# Computed transverse speed of sound and elastic constant C33 of selected crystals of space group P3m1

For each of 9 crystals of space group P3m1, the table records the transverse speed of sound and elastic constant C33 as calculated with SevenNet-0 in SevenNet 0.13.0.

```json
[
  {"crystal": "AlTlAsP", "transverse speed of sound (km/s)": 1.90, "C33 (GPa)": 93.67},
  {"crystal": "LuYO3", "transverse speed of sound (km/s)": 2.14, "C33 (GPa)": 182.08},
  {"crystal": "NbW2CN2", "transverse speed of sound (km/s)": 2.71, "C33 (GPa)": 719.72},
  {"crystal": "In2SbP", "transverse speed of sound (km/s)": 1.49, "C33 (GPa)": 62.34},
  {"crystal": "Al2Ga4AsN5", "transverse speed of sound (km/s)": 2.90, "C33 (GPa)": 156.19},
  {"crystal": "ZrHfTiN3", "transverse speed of sound (km/s)": 3.47, "C33 (GPa)": 347.72},
  {"crystal": "Cd3HgSe2S2", "transverse speed of sound (km/s)": 1.55, "C33 (GPa)": 71.32},
  {"crystal": "Hf2TiCN2", "transverse speed of sound (km/s)": 3.27, "C33 (GPa)": 377.87},
  {"crystal": "In2BAs3", "transverse speed of sound (km/s)": 1.70, "C33 (GPa)": 99.46}
]
```

A higher elastic constant C33 generally goes with a higher transverse speed of sound in this table, with some exceptions. One exception is NbW2CN2: its elastic constant C33 of 719.72 GPa is higher than the 347.72 GPa of ZrHfTiN3, but its transverse speed of sound, 2.71 km/s, is lower than that of ZrHfTiN3, 3.47 km/s. In this table the highest elastic constant C33 belongs to NbW2CN2 (719.72 GPa) and the lowest to In2SbP (62.34 GPa). Splitting the table gives a mean elastic constant C33 of 400.38 GPa for the 4 crystals that contain nitrogen and of 101.77 GPa for all others.